Results for hydrogen-doped crystals: distance to the site's neighbours and change in volume per atom

The table lists the distance to the site's neighbours and change in volume per atom of 12 hydrogen-doped crystals, which we calculate with PBEsol in the unnamed code.

| crystal | crystal structure | defect | mean distance to neighbours (Å) | change in volume (%) |
|---|---|---|---|---|
| LiNbO3 | R3c | H-doped, cell of 40 atoms | 2.168 | 0.3 |
| CaSiO3 | cubic perovskite | H-doped, cell of 40 atoms | 1.833 | 1.4 |
| Li2O | antifluorite | H-doped, cell of 48 atoms | 2.114 | 2.0 |
| PbTiO3 | P4mm | H-doped, cell of 30 atoms | 2.011 | -3.1 |
| CaO | rock salt | H-doped, cell of 54 atoms | 2.482 | 0.2 |
| GeSnO4 | P2/c | H-doped, cell of 24 atoms | 2.100 | 2.3 |
| SrTiO3 | cubic perovskite | H-doped, cell of 40 atoms | 2.008 | 0.1 |
| Cd2Ag3BiO6 | C2/m | H-doped, cell of 36 atoms | 2.250 | 0.4 |
| In2O3 | R-3c | H-doped, cell of 40 atoms | 2.323 | 0.9 |
| SiGe | zinc blende | H-doped, cell of 54 atoms | 2.341 | -1.5 |
| RuO2 | Pa-3 | H-doped, cell of 24 atoms | 1.973 | -0.5 |
| Nb2O5 | C2/c | H-doped, cell of 28 atoms | 2.169 | 0.4 |

H-doped CaO has the largest distance to the site's neighbours in the table, 2.482 Å, and H-doped CaSiO3 has the smallest distance to the site's neighbours, 1.833 Å. In this table, change in volume per atom and distance to the site's neighbours show no clear relation.